Calculations with WC in Elk provided the Fermi velocity and density of states near the Fermi level of 9 crystals of space group P4mm, which are summarized in the table below. Structural relaxation had been done separately, with PBEsol, prior to the calculations reported here. Note on the table: the mean atomic mass follows from the formula and is not an output of the calculations.

| crystal | mean atomic mass (u) | mean Fermi velocity (×10⁵ m/s) | DOS within 0.2 eV of the Fermi level (states/eV per atom) |
|---|---|---|---|
| GaTlTeSe | 120 | 6.4 | 0.410 |
| TiNiPtRu | 101 | 2.1 | 1.069 |
| TaAlCoRh | 92 | 4.3 | 0.634 |
| HfAlCoRh | 92 | 3.6 | 0.528 |
| AlNiCuPt | 86 | 4.5 | 0.492 |
| AlNiCuIr | 85 | 3.2 | 0.662 |
| NbAlCoRh | 70 | 4.3 | 0.653 |
| TiAlCoRh | 59 | 2.7 | 0.631 |
| TiAlCoCu | 49 | 3.0 | 0.697 |

The density of states near the Fermi level and the Fermi velocity tend to move in opposite directions: a higher density of states near the Fermi level usually comes with a lower Fermi velocity. An exception is found in AlNiCuIr and TiAlCoRh. The density of states near the Fermi level is 0.662 states/eV per atom for AlNiCuIr and 0.631 states/eV per atom for TiAlCoRh, so AlNiCuIr has the higher density of states near the Fermi level, while its Fermi velocity, 3.2 ×10⁵ m/s, is higher than that of TiAlCoRh, 2.7 ×10⁵ m/s. If the table is split into the 3 crystals that contain titanium and the remainder, the mean Fermi velocity is 2.6 ×10⁵ m/s in the first group and 4.4 ×10⁵ m/s in the second.